Calculations with r2SCAN in GPAW 26.7.0 give the formation energy and band gap of 9 crystals of space group Pca2_1. The table collects the results. The mean atomic mass depends only on the formula. It is therefore not an outcome of the calculations.

| crystal | mean atomic mass (u) | formation energy (eV/atom) | band gap (eV) |
|---|---|---|---|
| BeSiN2 | 16.28 | -1.24 | 5.33 |
| ZrO2 | 41.07 | -3.75 | 4.39 |
| ZrS2 | 51.78 | -1.74 | 1.26 |
| HfO2 | 70.16 | -3.78 | 4.94 |
| PdPtS4 | 71.62 | -0.20 | 0.00 |
| ZrSe2 | 83.06 | -1.44 | 0.93 |
| WMoC | 97.27 | -0.12 | 0.00 |
| PdPtSe4 | 102.90 | -0.23 | 0.00 |
| PdPtTe4 | 135.32 | -0.29 | 0.00 |

On the whole, the mean atomic mass is lower where the band gap is larger. This is a tendency, not a law. Compare HfO2 and ZrO2. The band gap of HfO2 is larger, at 4.94 eV against 4.39 eV. Yet its mean atomic mass is higher: 70.16 u against 41.07 u. Going down the group in the series ZrO2 4.39 eV, ZrS2 1.26 eV, ZrSe2 0.93 eV, the band gap falls steadily. The mean band gap is 0.00 eV among the 3 crystals that contain palladium. It is 2.81 eV among all other entries.